### Calculated minimum direct gap and mean nearest-neighbour distance of crystals of space group P2_1/m

Calculated values of minimum direct gap and mean nearest-neighbour distance are reported here for 8 crystals of space group P2_1/m. They were obtained with the unnamed plane-wave code at the r2SCAN+D3(BJ) level. The mean atomic mass listed in the table is not a calculated quantity but follows directly from the chemical formula.

| crystal | minimum direct gap (eV) | mean atomic mass (u) | mean nearest-neighbour distance (Å) |
|---|---|---|---|
| TiS3 | 0.521 | 36.0 | 2.242 |
| ZrS3 | 1.553 | 46.9 | 2.336 |
| Ag2CO3 | 1.565 | 46.0 | 1.597 |
| SiGeSnN4 | 2.342 | 39.4 | 1.797 |
| PbH9C3Cl | 4.141 | 20.6 | 1.279 |
| Lu2Si2O7 | 5.857 | 47.1 | 1.713 |
| Y2Si2O7 | 6.142 | 31.5 | 1.722 |
| SiH9C3Cl | 6.473 | 7.8 | 1.218 |

As a rule, though not in every case, the minimum direct gap is smaller for crystals whose mean nearest-neighbour distance is larger. The trend does not hold for Y2Si2O7 and Ag2CO3. The mean nearest-neighbour distance is larger for Y2Si2O7 (1.722 Å) than for Ag2CO3 (1.597 Å), but the minimum direct gap of Y2Si2O7, 6.142 eV, is larger than the 1.565 eV of Ag2CO3. ZrS3 shows the largest mean nearest-neighbour distance of all entries, 2.336 Å. At the other end of the range lies SiH9C3Cl, with 1.218 Å.